Calculations with vdW-DF2 in SIESTA 5.4.2 give the maximum atomic spin moments of the 7 crystals that contain tellurium listed below. Before these calculations, all structures were relaxed with a different method, PBE+D3(BJ). Mean atomic masses are given by the formula of each crystal and are not results of the calculations. Not all of these crystals are necessarily accessible. Calculations like these cannot decide that, and some structures exist only on paper.

```
crystal	max. spin moment of an atom (μB)	mean atomic mass (u)
VPtTe4 (C2/m)	1.660	126.07
TiPtTe4 (P2/m)	0.221	125.56
VPtTe2Se2 (P2/m)	1.674	109.86
ReWTeS3 (P3m1)	0.000	98.97
Cr2SiGeTe6 (R3)	3.285	97.03
V3WTeSe7 (P3m1)	1.075	84.76
VReTeS3 (P3m1)	0.714	76.82
```

The maximum atomic spin moment ranges from 0.000 μB for ReWTeS3 to 3.285 μB for Cr2SiGeTe6. Sorting by maximum atomic spin moment leaves the mean atomic mass without a recognisable pattern.